We calculated the Fermi velocity and density of states near the Fermi level of 12 crystals of two elements with PW91 in ABINIT and list the results below. The calculations rest on structures relaxed earlier with PBE. The mean atomic mass is not a calculated result but follows directly from the chemical formula.

<table>
<tr><th>crystal</th><th>mean atomic mass (u)</th><th>mean Fermi velocity (×10⁵ m/s)</th><th>DOS within 0.2 eV of the Fermi level (states/eV per atom)</th></tr>
<tr><td>PdGe (zinc blende)</td><td>89.5</td><td>8.8</td><td>0.485</td></tr>
<tr><td>NbMo2 (Fmmm)</td><td>94.9</td><td>7.6</td><td>0.554</td></tr>
<tr><td>MoC (WC type)</td><td>54.0</td><td>5.6</td><td>0.213</td></tr>
<tr><td>TaNb (P4/mmm)</td><td>136.9</td><td>5.5</td><td>1.230</td></tr>
<tr><td>TcN (NiAs type)</td><td>55.5</td><td>5.4</td><td>0.656</td></tr>
<tr><td>TiS (rock salt)</td><td>40.0</td><td>5.2</td><td>1.047</td></tr>
<tr><td>NbN (zinc blende)</td><td>53.5</td><td>3.5</td><td>0.728</td></tr>
<tr><td>ScTa (P4/mmm)</td><td>113.0</td><td>3.3</td><td>1.273</td></tr>
<tr><td>NbN (wurtzite)</td><td>53.5</td><td>3.2</td><td>0.300</td></tr>
<tr><td>CuO (P4_2/mmc)</td><td>39.8</td><td>2.9</td><td>0.570</td></tr>
<tr><td>AlCo (CsCl type)</td><td>43.0</td><td>2.8</td><td>0.435</td></tr>
<tr><td>TiS (NiAs type)</td><td>40.0</td><td>2.7</td><td>0.616</td></tr>
</table>

- Crystals with a higher Fermi velocity tend to have a higher mean atomic mass as well.
- MoC is an exception: its Fermi velocity is higher than that of ScTa (5.6 ×10⁵ m/s against 3.3 ×10⁵ m/s), yet its mean atomic mass is lower (54.0 u against 113.0 u).
- With a Fermi velocity of 5.6 ×10⁵ m/s, MoC nearly matches TaNb at 5.5 ×10⁵ m/s, yet the mean atomic mass differs markedly, 54.0 u against 136.9 u.
- No crystal in the table exceeds PdGe in Fermi velocity, at 8.8 ×10⁵ m/s, and none falls below TiS (NiAs type), at 2.7 ×10⁵ m/s.